The table below gathers 8 crystals with the antifluorite structure and gives their density of states near the Fermi level and electron mean free path at 300 K, all calculated with PBEsol in the unnamed code.

| crystal | DOS within 0.2 eV of the Fermi level (states/eV per atom) | electron mean free path at 300 K (nm) |
|---|---|---|
| In2Rh | 0.51 | 12.66 |
| Al2Pt | 0.39 | 13.45 |
| In2Ag | 0.36 | 13.76 |
| In2Pd | 0.37 | 16.27 |
| Co2P | 0.52 | 17.29 |
| Al2Au | 0.30 | 18.79 |
| Ir2P | 0.30 | 21.86 |
| Al2Cu | 0.28 | 24.71 |

At one end of the range stands Al2Cu, whose electron mean free path at 300 K of 24.71 nm is the longest here. At the other end is In2Rh, with 12.66 nm. As a rule, crystals with a higher density of states near the Fermi level here have a shorter electron mean free path at 300 K, though the pattern is not without exceptions. Co2P and Al2Pt go against the tendency: Co2P has the higher density of states near the Fermi level of the two (0.52 states/eV per atom against 0.39 states/eV per atom), while its electron mean free path at 300 K is longer (17.29 nm against 13.45 nm). Among the 3 entries that contain indium, the mean electron mean free path at 300 K is 14.23 nm, while for the others it is 19.22 nm.